### Calculated defect formation energy and outward shift of the neighbours of point defects in crystals that contain arsenic

The table gives the defect formation energy and outward shift of the neighbours of 13 point defects in crystals that contain arsenic, all of which I computed at the SevenNet-l3i5 level using SevenNet.

```
crystal     crystal structure                                                                          defect  defect formation energy (eV)  mean outward shift of neighbours (Å)
Al4Ga3AsP6                R3m                      Al-on-Ga antisite (next to 1 As and 3 P), cell of 42 atoms                        −0.427                                −0.014
GaIn5SbAs5               P3m1                               Ga-on-In antisite (site 5 of 5), cell of 48 atoms                        −0.091                                −0.115
ZnSnAsP                   R3m                                             Zn-on-Sn antisite, cell of 28 atoms                         0.006                                −0.130
CdSnAs2                  R-3m                                             As-on-Sn antisite, cell of 28 atoms                         0.184                                −0.252
AlIn6As7                I-4m2                               As-on-In antisite (site 2 of 3), cell of 28 atoms                         1.199                                −0.110
ZnSiSbAs                  R3m                                             Si-on-As antisite, cell of 28 atoms                         1.378                                −0.031
Al2AsP                   P3m1                      As-on-Al antisite (next to 1 As and 3 P), cell of 32 atoms                         1.804                                 0.045
GaIn3As2P2               P3m1                            As vacancy (next to 1 Ga and 3 In), cell of 31 atoms                         1.941                                −0.346
Al3Ga4As7                 R3m                               Ga-on-As antisite (site 6 of 7), cell of 56 atoms                         2.269                                 0.018
Sr2TlAsI2               P-6m2  As-on-Tl antisite, +0.75% biaxial strain in the (0001) plane, cell of 24 atoms                         2.436                                 0.015
In3AsP2                  P3m1                             In vacancy (next to 1 As and 3 P), cell of 23 atoms                         2.514                                −0.222
Ga2AsP                     Cm                                      As vacancy (site 1 of 2), cell of 31 atoms                         2.616                                −0.174
AlGa4As5                   Cm                                      As vacancy (site 1 of 5), cell of 29 atoms                         2.907                                −0.073
```

Within this table, the outward shift of the neighbours and the defect formation energy appear to be unrelated. The As vacancy in AlGa4As5 shows the highest defect formation energy in the table, 2.907 eV, while the Al-on-Ga antisite in Al4Ga3AsP6 shows the lowest, −0.427 eV. Here the defects carry no charge, and atoms removed or added are exchanged with the pure elements.